## Table of formation energy, maximum atomic spin moment and volume per atom for crystals of space group P-6m2

The table below lists the formation energy, maximum atomic spin moment and volume per atom of 15 crystals of space group P-6m2, calculated with PBE in VASP. The mean atomic mass column is derived from the formula of each crystal, not calculated.

```
crystal        formation energy (eV/atom)  max. spin moment of an atom (μB)  mean atomic mass (u)  volume per atom (Å³)
InCo3AgBi                           0.469                               1.4                 101.4                 16.44
Co4GeBi                             0.298                               0.9                  86.2                 13.45
CoNi2Pd                             0.059                               1.8                  70.7                 12.21
FeCo9                               0.021                               2.4                  58.6                 10.89
FeNi3                              -0.006                               2.5                  58.0                 11.07
Zr2Mn12GaSn11                      -0.101                               2.4                  85.3                 17.14
Fe3Se2S                            -0.112                               2.6                  59.6                 15.21
MgGaFe6Ge5                         -0.174                               1.6                  60.9                 13.59
MgMn6Ga3As3                        -0.194                               2.2                  60.6                 14.50
V3AlNi6Pd6                         -0.253                               0.7                  73.2                 13.09
NdCoAuSi3                          -0.347                               3.1                  80.7                 16.57
Ti3GaNi12                          -0.433                               0.0                  57.4                 11.59
Nb3CrC2N2                          -0.554                               1.9                  47.8                 10.51
CaFeP                              -0.607                               1.8                  42.3                 18.40
RbYMn2O6                           -1.901                               2.7                  38.0                 12.44
```

The formation energy ranges from -1.901 eV/atom for RbYMn2O6 to 0.469 eV/atom for InCo3AgBi. Crystals with a higher mean atomic mass tend to have a higher formation energy as well. The trend does not hold for every pair. NdCoAuSi3 has the higher mean atomic mass (80.7 u against 58.6 u), yet its formation energy is lower than that of FeCo9 (-0.347 eV/atom against 0.021 eV/atom). For the 3 entries that contain manganese, the formation energy averages -0.732 eV/atom. For all other entries it averages -0.137 eV/atom.